For 15 crystals that contain oxygen I ran PBE calculations in SIESTA 5.4.2. The table shows the resulting minimum direct gap, formation energy and volume per atom.

```
crystal            minimum direct gap (eV)  formation energy (eV/atom)  volume per atom (Å³)
SrZrO3 (Pnma)                        3.630                       −3.42                 14.22
SrTiO3 (I4/mcm)                      1.866                       −3.29                 12.23
Hf2TiSiO8 (I-4m2)                    3.648                       −3.26                 11.73
SrCa3O4 (R-3m)                       3.761                       −3.09                 14.95
CaZr2PbO6 (Amm2)                     3.279                       −2.94                 14.24
NaLuO2 (I4_1/amd)                    3.767                       −2.82                 13.20
ScZnAlO4 (R3m)                       3.303                       −2.79                 11.14
Y2Ge2O7 (Fd-3m)                      2.835                       −2.67                 11.64
LiNbO3 (Pnma)                        2.102                       −2.55                 10.77
ZrTiPb2O6 (Pmm2)                     2.409                       −2.53                 14.14
Mg3AlGaO6 (R3m)                      2.768                       −2.46                 11.36
Ca4PtO6 (R-3c)                       2.286                       −2.46                 13.21
MgCdO2 (R-3m)                        1.620                       −1.90                 11.74
InCuW2O8 (P2)                        0.634                       −1.89                 12.11
Zn4CdO5 (Imm2)                       0.491                       −1.48                 12.96
```

NaLuO2 has the largest minimum direct gap in the table at 3.767 eV, and Zn4CdO5 has the smallest minimum direct gap at 0.491 eV. Crystals with a larger minimum direct gap mostly have a lower formation energy, though not in every case. It doesn't hold for every pair. For ScZnAlO4 I get a minimum direct gap of 3.303 eV and a formation energy of −2.79 eV/atom, for SrTiO3 a minimum direct gap of 1.866 eV and a formation energy of −3.29 eV/atom, so ScZnAlO4 has the larger minimum direct gap but its formation energy is higher. Likewise, NaLuO2 has a larger minimum direct gap than SrZrO3 (3.767 eV compared with 3.630 eV), and still its formation energy is higher, at −2.82 eV/atom compared with −3.42 eV/atom.